# Table of mean nearest-neighbour distance and bulk modulus for crystals of space group P4/mmm that contain aluminium

We calculated the mean nearest-neighbour distance and bulk modulus of 13 crystals of space group P4/mmm that contain aluminium. The method was MACE-MPA-0. The program was MACE 0.3.16. The results are collected in the table below.

```
crystal	mean nearest-neighbour distance (Å)	bulk modulus (GPa)
ZnAlNi6C2	2.031	182
NbAlPb2O6	2.118	166
Al4CoPtRh2	2.563	199
TiAlAg2	2.796	105
Mn3Zn2Al	2.621	120
Al6Ni5Rh	2.508	176
Mn6AlAuC2	2.106	152
TaAlRu2	2.673	268
Sr2AlBiO6	2.122	127
AlRuBi2O6	2.073	182
LiAlO2	1.873	188
NbAl2Ru3	2.649	216
Sc2AlGaN4	2.157	198
```

Which crystal has the highest bulk modulus? The answer is TaAlRu2, with 268 GPa. The lowest bulk modulus is found for TiAlAg2, with 105 GPa. The mean nearest-neighbour distance and the bulk modulus do not follow each other in any clear way. Knowing one does not tell you the other in this table.